The following table collects calculated density of states near the Fermi level and mean nearest-neighbour distance for 8 crystals that contain gold. We obtain them with r2SCAN in VASP 6.6.1.

| crystal | DOS within 0.2 eV of the Fermi level (states/eV per atom) | mean nearest-neighbour distance (Å) |
|---|---|---|
| TlAuP2 (R3m) | 0.583 | 2.4504 |
| Ni3Cu2AuSn2 (Pm) | 0.495 | 2.5793 |
| AuSb4 (I4_1/a) | 0.503 | 2.7087 |
| MgAuPd6 (P4/mmm) | 0.972 | 2.7742 |
| InCuAu2 (Heusler) | 0.252 | 2.8074 |
| Ag3Au3Sn2 (R3m) | 0.230 | 2.8743 |
| InAg7AuSn (Pm) | 0.295 | 2.8814 |
| NaAu2 (cubic Laves) | 0.229 | 2.9353 |

Of all entries, MgAuPd6 has the highest density of states near the Fermi level, at 0.972 states/eV per atom, and NaAu2 the lowest density of states near the Fermi level, at 0.229 states/eV per atom. When we move to crystals whose density of states near the Fermi level is higher, the mean nearest-neighbour distance mostly becomes smaller. The tendency does not hold for MgAuPd6 and Ni3Cu2AuSn2. Although MgAuPd6 has a higher density of states near the Fermi level (0.972 states/eV per atom against 0.495 states/eV per atom), its mean nearest-neighbour distance is larger than that of Ni3Cu2AuSn2 (2.7742 Å against 2.5793 Å).